# Formation energy, minimum optical phonon frequency and bulk modulus in a set of crystals of space group P-6m2

We used SIESTA with PBEsol to calculate the formation energy, minimum optical phonon frequency and bulk modulus of 15 crystals of space group P-6m2. The table shows what came out.

```
crystal    formation energy (eV/atom)  min. optical phonon at Γ (cm⁻¹)  bulk modulus (GPa)
TiMoN2                        -1.4789                           245.68               332.2
HfNbN2                        -1.8286                           142.09               305.8
NbVCN                         -0.8631                           240.90               264.9
TiNbCN                        -1.1227                           252.78               244.2
HfNbCN                        -1.1073                           184.07               234.5
AlGaIn2O6                     -2.1640                            86.85               183.7
MgZnNF                        -1.5266                           137.12               122.8
Sr2Y2P2C                      -0.5940                            57.96                58.0
Mg2TeSe                       -1.0539                           108.99                53.3
Ca3Te2Se                      -1.7632                            62.89                45.2
Ba3SeS2                       -2.2377                            54.52                44.0
Sr3Te2Se                      -1.8714                            54.52                41.3
BaPbP                         -0.5998                            62.30                40.5
RbBa2PCl2                     -1.8734                            38.95                27.6
Li7Mg                         -0.0197                           108.96                17.0
```

In general, the minimum optical phonon frequency and the bulk modulus go up together, although not in every case. One case that goes against this is Li7Mg compared with Sr2Y2P2C. With a minimum optical phonon frequency of 108.96 cm⁻¹ against 57.96 cm⁻¹, Li7Mg has the higher minimum optical phonon frequency, but its bulk modulus of 17.0 GPa is lower than the 58.0 GPa of Sr2Y2P2C. The 6 crystals that contain nitrogen have a mean minimum optical phonon frequency of 200.44 cm⁻¹, compared with 70.66 cm⁻¹ for the others. The highest minimum optical phonon frequency we found belongs to TiNbCN, at 252.78 cm⁻¹. The lowest belongs to RbBa2PCl2, at 38.95 cm⁻¹.